The table lists the volume per atom and maximum atomic spin moment of 10 crystals that contain caesium, calculated with PBE+U in VASP.

| crystal | structure | volume per atom (Å³) | max. spin moment of an atom (μB) |
|---|---|---|---|
| CsMnZn3F9 | P-6c2 | 20.2 | 4.68 |
| Cs5MnFe2O6 | I-42d | 23.7 | 4.32 |
| CsRbMn2F8 | P4/nmm | 16.6 | 3.86 |
| Cs3RbFeO3 | P-1 | 27.1 | 3.66 |
| CsCoO2 | Cmce | 20.0 | 2.83 |
| Cs2TiCo3F12 | C2/m | 16.8 | 2.78 |
| CsLiCrO3 | Cmcm | 17.0 | 2.04 |
| CsRb2V2F9 | P6_3/mmc | 18.6 | 1.89 |
| Cs2V2O3F2 | C2/m | 21.9 | 1.84 |
| Cs2Na4Ni2O5 | P4_2/mnm | 17.4 | 1.58 |

Across these crystals, the maximum atomic spin moment does not follow the volume per atom in any clear way.